Mean nearest-neighbour distance and surface energy of films with (110) faces that contain oxygen

This table collects calculated values for 11 films with (110) faces that contain oxygen. The properties shown are mean nearest-neighbour distance and surface energy, and every value comes from MACE-MPA-0 calculations in MACE.

<table>
<tr><th>crystal</th><th>crystal structure</th><th>film</th><th>mean nearest-neighbour distance (Å)</th><th>surface energy (J/m²)</th></tr>
<tr><td>HfSiO4(110)</td><td>I4_1/amd</td><td>4.7 Å</td><td>1.74</td><td>1.2</td></tr>
<tr><td>SnSiO4(110)</td><td>I4_1/amd</td><td>7.0 Å</td><td>1.74</td><td>1.0</td></tr>
<tr><td>GeO2(110)</td><td>rutile</td><td>12.5 Å</td><td>1.87</td><td>0.9</td></tr>
<tr><td>HfTiO4(110)</td><td>I4_1md</td><td>4.7 Å</td><td>1.87</td><td>0.8</td></tr>
<tr><td>MgO(110)</td><td>zinc blende</td><td>4.9 Å</td><td>1.93</td><td>1.4</td></tr>
<tr><td>TiTaO4(110)</td><td>I4_1md</td><td>9.5 Å</td><td>1.93</td><td>0.7</td></tr>
<tr><td>Cu4SO(110)</td><td>P-43m</td><td>6.4 Å</td><td>1.95</td><td>0.5</td></tr>
<tr><td>IrO2(110)</td><td>rutile</td><td>6.3 Å</td><td>1.98</td><td>1.2</td></tr>
<tr><td>LiGaO2(110)</td><td>P4/mmm</td><td>8.5 Å</td><td>1.98</td><td>0.2</td></tr>
<tr><td>CdO(110)</td><td>rock salt</td><td>5.1 Å</td><td>2.34</td><td>1.2</td></tr>
<tr><td>LaO(110)</td><td>rock salt</td><td>5.4 Å</td><td>2.48</td><td>1.3</td></tr>
</table>

It is natural to ask whether the surface energy and the mean nearest-neighbour distance are linked. For the crystals in this table, there is no clear sign that they are. The crystal with the highest surface energy is MgO(110) (1.4 J/m²), and the one with the lowest surface energy is LiGaO2(110) (0.2 J/m²).